Below are 10 crystals that contain oxygen with their maximum zone-centre phonon frequency without LO shift, minimum optical phonon frequency, band gap and volume per atom, each calculated with PBEsol using the unnamed plane-wave code.

```
crystal              max. phonon at Γ, no LO shift (cm⁻¹)  min. optical phonon at Γ (cm⁻¹)  band gap (eV)  volume per atom (Å³)
HfTiPb2O6 (Fm-3m)                                  826.17                             −136           2.41                 12.95
ScNbPb2O6 (P4/mmm)                                 743.76                             −197           1.39                 13.27
LaInAg2Se2O2 (P4mm)                                436.48                              −49           0.00                 18.37
NaCuRe2O8 (I-4)                                   1054.50                              −38           2.01                 14.61
Cs2Pb2O3 (R-3m)                                    614.93                              −40           1.21                 26.74
MgTiGeO5 (Amm2)                                    792.54                              114           2.71                 11.05
Ag2PbO2 (I4_1/amd)                                 520.07                             −203           0.78                 16.50
KScNb2O6 (P4/mmm)                                  796.10                             −168           0.00                 12.45
Sr2TiPbO6 (I4/m)                                   732.18                              −78           1.77                 13.12
LaYSi2O7 (C2)                                      983.12                               67           4.75                 13.63
```

In most pairs of crystals, the one with the higher maximum zone-centre phonon frequency without LO shift also has the larger band gap. KScNb2O6 runs against this trend. Its maximum zone-centre phonon frequency without LO shift is higher than that of Sr2TiPbO6 (796.10 cm⁻¹ against 732.18 cm⁻¹), yet its band gap is smaller (0.00 eV against 1.77 eV). The tendency fails for NaCuRe2O8 and MgTiGeO5 too. Here NaCuRe2O8 has the higher maximum zone-centre phonon frequency without LO shift, 1054.50 cm⁻¹ against 792.54 cm⁻¹, but its band gap (2.01 eV) is smaller than that of MgTiGeO5 (2.71 eV).

Band gaps calculated with PBEsol are usually smaller than measured ones. In the phonon table, a minus sign denotes an imaginary frequency. The presence of one means that the structure does not remain stable in this form. Such calculations do not reveal whether each of these crystals can be made. A few of them exist only on paper.